Crystals that contain sulfur compared by minimum optical phonon frequency, mean nearest-neighbour distance and band gap

This entry covers 10 crystals that contain sulfur. Their minimum optical phonon frequency, mean nearest-neighbour distance and band gap were calculated with r2SCAN+D4, using the unnamed code.

```
crystal    structure  min. optical phonon at Γ (cm⁻¹)  mean nearest-neighbour distance (Å)  band gap (eV)
Cd4SeS3         P3m1                            18.57                               2.5486           1.21
GaInSeS         P3m1                            18.69                               2.4934           1.07
Al4Te2SeS       P3m1                            19.00                               2.5178           1.36
AgGaS2         I-42d                            32.17                               2.3443           1.61
K3SI              R3                            34.06                               3.1534           2.24
Li3SI             R3                            43.76                               2.5241           4.14
ZnCd2S3         Imm2                            51.45                               2.3972           1.80
AlAgSiS4         I-4                            65.53                               2.2068           3.35
GaS             Pnnm                            65.96                               2.3148           2.28
Zn4SeS3        P-43m                            83.56                               2.3450           2.45
```

A higher minimum optical phonon frequency usually goes with a larger band gap here. This is a tendency, not a strict rule. Compare GaS with Li3SI. The minimum optical phonon frequency of GaS is higher, at 65.96 cm⁻¹ versus 43.76 cm⁻¹. Its band gap, at 2.28 eV versus 4.14 eV, is smaller all the same. Zn4SeS3 has the highest minimum optical phonon frequency in the table, at 83.56 cm⁻¹. Cd4SeS3 has the lowest, at 18.57 cm⁻¹.